Calculated surface energy and mean nearest-neighbour distance of films that contain nickel

We calculate the surface energy and mean nearest-neighbour distance of 12 films that contain nickel with MACE-MPA-0, using MACE 0.3.16, and collect the results in the table below.

```
crystal          crystal structure    film  surface energy (J/m²)  mean nearest-neighbour distance (Å)
NiRuSi2(010)                Pmn2_1  16.4 Å                    2.4                               2.3518
FeNi2(110)                    Pmmm   6.0 Å                    2.1                               2.4557
TaNi2(110)                  I4/mmm   6.7 Å                    2.0                               2.5424
CoNi2Cu(110)                  Pmm2   8.0 Å                    1.9                               2.4328
Al4Ni3(001)                   C2/m  12.4 Å                    1.9                               2.4343
NiPdSi2(100)                Pmn2_1   8.5 Å                    1.5                               2.3309
LuNi2Ge2(100)               I4/mmm   6.0 Å                    1.3                               2.4462
Ce2NiSi3(11-20)              P-6m2   8.1 Å                    1.3                               2.5133
LuNiSb(110)           half-Heusler   4.4 Å                    1.1                               2.5581
InNi2Sb(100)                Pmn2_1   5.7 Å                    1.0                               2.5655
NiPdBi2(11-20)               P-3m1   8.4 Å                    0.7                               2.6703
ZnInNiBi(11-20)               P3m1   8.6 Å                    0.6                               2.5722
```

The table shows a tendency for the surface energy to decrease as the mean nearest-neighbour distance increases. FeNi2(110) departs from this tendency. Its mean nearest-neighbour distance is larger than that of NiPdSi2(100) (2.4557 Å against 2.3309 Å), but its surface energy is higher (2.1 J/m² against 1.5 J/m²).